Results for crystals of space group Cmm2 that contain oxygen: lattice parameter b, density, band gap and lattice parameter a

For 7 crystals of space group Cmm2 that contain oxygen, the lattice parameter b, density, band gap and lattice parameter a were calculated with r2SCAN+rVV10 using the unnamed plane-wave code, and the results are given below.

| crystal | b (Å) | density (g/cm³) | band gap (eV) | a (Å) |
|---|---|---|---|---|
| SiGe2SnO8 | 6.32 | 6.1 | 2.72 | 6.2041 |
| Ti2SiSnO8 | 6.38 | 5.1 | 2.08 | 6.3903 |
| Hf2SiSnO8 | 6.58 | 7.9 | 3.62 | 6.5367 |
| Zr2SiSnO8 | 6.61 | 5.6 | 3.33 | 6.5491 |
| SiSnPb2O8 | 6.64 | 8.2 | 0.19 | 6.6159 |
| Mo2S3O3 | 9.16 | 3.2 | 0.00 | 7.0914 |
| W2S3O3 | 9.17 | 4.9 | 0.00 | 7.2111 |

The series Ti2SiSnO8 2.08 eV, Zr2SiSnO8 3.33 eV, Hf2SiSnO8 3.62 eV changes only one element, down its group, and the band gap increases each time. The lattice parameter a generally runs against the band gap: a larger band gap mostly comes with a smaller lattice parameter a. Compare Hf2SiSnO8 and SiGe2SnO8: the band gap is 3.62 eV for Hf2SiSnO8 and 2.72 eV for SiGe2SnO8, yet the lattice parameter a of Hf2SiSnO8, 6.5367 Å, is larger than that of SiGe2SnO8, 6.2041 Å. Likewise, Zr2SiSnO8 has a larger band gap than Ti2SiSnO8, with 3.33 eV against 2.08 eV, and yet the lattice parameter a of Zr2SiSnO8, at 6.5491 Å, is larger than the value of 6.3903 Å for Ti2SiSnO8.